**Calculated Young's modulus and bulk modulus for crystals that contain hafnium**

We have now calculated the Young's modulus and bulk modulus for 9 crystals that contain hafnium, using MACE-MPA-0 in MACE 0.3.16, and the results are collected in the table.

```
crystal        structure  Young's modulus (GPa)  bulk modulus (GPa)
ZrHfNb2N4           Pmmm                    241              272.02
ZrHfTi2NbN5         Imm2                    311              262.23
HfCrCN                Cm                    311              235.13
Hf2SiSnO8           Cmm2                    272              204.76
HfFeNi             P-4m2                    185              169.70
Hf4ZnAl6Ag          C2/m                    210              138.33
HfNbPb2O6           P4mm                    105              110.24
Mg2Hf        cubic Laves                     97               74.01
HfSn3Se2S6            Cm                     51               33.48
```

Averaged over the 3 crystals that contain nitrogen, the Young's modulus is 288 GPa. The other crystals average 153 GPa. As a rough rule here, the higher the Young's modulus, the higher the bulk modulus. HfCrCN and ZrHfNb2N4 go against this. The Young's modulus of HfCrCN is higher (311 GPa versus 241 GPa), but its bulk modulus, 235.13 GPa, is lower than the 272.02 GPa of ZrHfNb2N4.